For 6 crystals of space group R-3m, birefringence, elastic constant C33, effective hole mass and Grüneisen parameter were calculated with PBEsol, using VASP. The table gives the results.

| crystal | birefringence, extraordinary less ordinary index | C33 (GPa) | hole mass (mₑ) | Grüneisen parameter at 300 K |
|---|---|---|---|---|
| NaScO2 | −0.28 | 175.35 | 0.963 | 1.489 |
| RbYS2 | −0.25 | 83.48 | 0.537 | 1.359 |
| NaYSe2 | −0.35 | 58.26 | 0.413 | 1.390 |
| YOF | −0.07 | 208.52 | 2.622 | 1.882 |
| LiYS2 | −0.22 | 77.51 | 0.856 | 1.649 |
| Sc2AlInN4 | −0.04 | 422.77 | 0.626 | 1.915 |

422.77 GPa for Sc2AlInN4 is the highest elastic constant C33 listed. The lowest is 58.26 GPa, for NaYSe2. Sorting by birefringence brings out a trend. A higher birefringence generally means a higher elastic constant C33. LiYS2 and NaScO2 go against this. LiYS2 has the higher birefringence (-0.22 against -0.28), yet its elastic constant C33 is lower: 77.51 GPa against 175.35 GPa.